We begin with a table of 16 crystals that contain zinc and their mean nearest-neighbour distance and formation energy. The values come from calculations with SevenNet-l3i5, carried out in SevenNet. Unlike the other columns, the mean atomic mass does not come from the calculations but from the formula of each crystal.

| crystal | mean nearest-neighbour distance (Å) | formation energy (eV/atom) | mean atomic mass (u) |
|---|---|---|---|
| Mg4ZnO5 (I4/m) | 2.120 | -2.425 | 24.3 |
| Mg14ZnSb (P-6m2) | 3.112 | -0.026 | 33.0 |
| MgZn2O3 (Cmc2_1) | 1.995 | -1.840 | 33.8 |
| ZnCu3F8 (Cmmm) | 1.988 | -1.736 | 34.0 |
| Sr2MgZnF8 (P4/mmm) | 2.313 | -3.303 | 34.7 |
| Mg2ZnCdO4 (Pm) | 2.016 | -1.904 | 36.3 |
| Zn2SnO3 (Imm2) | 2.062 | -1.218 | 49.6 |
| Zn3SnS4 (Cmmm) | 2.581 | -0.444 | 55.4 |
| Li2Zn2GaSb (Pm) | 2.628 | -0.276 | 56.0 |
| Ca2Hf4ZnSnO12 (Immm) | 2.134 | -2.956 | 58.5 |
| Zn4Se3O (Amm2) | 2.259 | -0.731 | 64.3 |
| Zn2Cd2TeS3 (Pmmm) | 2.661 | -0.347 | 72.4 |
| ZnAlCu12Bi2 (P-6m2) | 2.589 | 0.095 | 79.6 |
| La6ZnSiC2 (P4/mmm) | 2.785 | -0.256 | 95.1 |
| Zn3HgTe3S (Pmm2) | 2.556 | -0.422 | 101.4 |
| ZnCdHg2Te4 (I-42m) | 2.759 | -0.320 | 136.2 |

If we compare the formation energy with the mean nearest-neighbour distance, we see a general tendency for a higher formation energy to come with a larger mean nearest-neighbour distance. The tendency is not without exceptions. Compare ZnCu3F8 with Sr2MgZnF8: the formation energy of ZnCu3F8, -1.736 eV/atom, is higher than the -3.303 eV/atom of Sr2MgZnF8, and yet the mean nearest-neighbour distance of ZnCu3F8, 1.988 Å, is smaller than that of Sr2MgZnF8, 2.313 Å.